### Table of volume per atom and lattice parameter b for crystals of space group Pbcm that contain germanium

This entry collects volume per atom and lattice parameter b for 18 crystals of space group Pbcm that contain germanium. The values come from PBE calculations carried out in VASP. Unlike the other columns, the mean atomic mass is fixed by the formula and was not calculated.

| crystal | mean atomic mass (u) | volume per atom (Å³) | b (Å) |
|---|---|---|---|
| Er3Ni2GeP | 103 | 18.28 | 7.56 |
| Y3Ni2SiGe | 69 | 19.34 | 7.79 |
| TbHo2Cr2Ge2 | 105 | 21.49 | 7.44 |
| HfV2SiGe | 76 | 15.37 | 7.70 |
| HfCo2Ge2 | 88 | 14.05 | 7.06 |
| Er2YMn2Ge2 | 97 | 20.72 | 7.57 |
| HfCrFeGe2 | 86 | 14.40 | 7.27 |
| TmCo2Ge3 | 84 | 15.78 | 5.66 |
| Sm3Mn2SiGe | 95 | 21.47 | 7.79 |
| MnFe2Ge2 | 62 | 13.36 | 7.09 |
| SmDy2Mn2Ge2 | 104 | 21.40 | 7.68 |
| NbFe2Ge2 | 70 | 13.91 | 7.27 |
| Y3Co2Ge2 | 76 | 19.52 | 7.69 |
| Sr3Cr2Ge2 | 73 | 27.78 | 8.71 |
| TaCo2Ge2 | 89 | 13.47 | 6.95 |
| ScCo2Ge2 | 62 | 14.13 | 6.96 |
| Tb3Fe2SiGe | 98 | 19.73 | 7.81 |
| ScFe2Ge2 | 60 | 14.39 | 7.26 |

Crystals with a larger volume per atom generally have a larger lattice parameter b as well, though not without exception. Compare TbHo2Cr2Ge2 and Y3Ni2SiGe: the volume per atom is larger for TbHo2Cr2Ge2 (21.49 Å³ as opposed to 19.34 Å³), yet the lattice parameter b of TbHo2Cr2Ge2 is smaller, at 7.44 Å against 7.79 Å. Likewise, TmCo2Ge3 has a larger volume per atom than NbFe2Ge2 (15.78 Å³ and 13.91 Å³ respectively), although its lattice parameter b, 5.66 Å, is smaller than the 7.27 Å found for NbFe2Ge2. Crystals that contain cobalt, of which there are 5, have a mean lattice parameter b of 6.86 Å. The rest average 7.61 Å.